Below are 16 crystals of space group Cmme. We calculated their formation energy and volume per atom with SevenNet-l3i5, using SevenNet. The mean atomic mass is not a calculated result. It follows from the formula.

| crystal | formation energy (eV/atom) | mean atomic mass (u) | volume per atom (Å³) |
|---|---|---|---|
| CuW | 0.2236 | 123.69 | 14.1 |
| NbW | −0.0825 | 138.37 | 17.1 |
| InAuO | −0.3108 | 109.26 | 19.2 |
| NaAuSe | −0.5101 | 99.64 | 33.5 |
| TaCoIrSi2 | −0.5225 | 97.65 | 13.9 |
| Al2CuIr | −0.6811 | 77.43 | 13.6 |
| TiCoIrSi2 | −0.6839 | 71.04 | 14.0 |
| Li3InSe2 | −0.6990 | 48.93 | 30.5 |
| NaAuO | −0.7589 | 78.65 | 19.6 |
| Li3InS2 | −0.7715 | 33.29 | 26.1 |
| HfCoIrSi2 | −0.8412 | 97.16 | 14.5 |
| LiCuO | −1.0541 | 28.83 | 12.7 |
| Cd2ClOF | −1.3637 | 59.05 | 24.1 |
| Pb2ClOF | −1.6104 | 96.97 | 22.1 |
| Mg2ZnSiO5 | −2.4197 | 24.67 | 10.8 |
| Ba2ClOF | −2.9578 | 69.02 | 27.0 |

Crystals with a higher mean atomic mass tend to have a higher formation energy as well. Take Pb2ClOF and Li3InSe2. The mean atomic mass of Pb2ClOF is higher (96.97 u vs. 48.93 u), but its formation energy is lower (−1.6104 eV/atom vs. −0.6990 eV/atom). This goes against the trend. CuW has the highest formation energy in the table, with 0.2236 eV/atom. Ba2ClOF has the lowest formation energy, with −2.9578 eV/atom.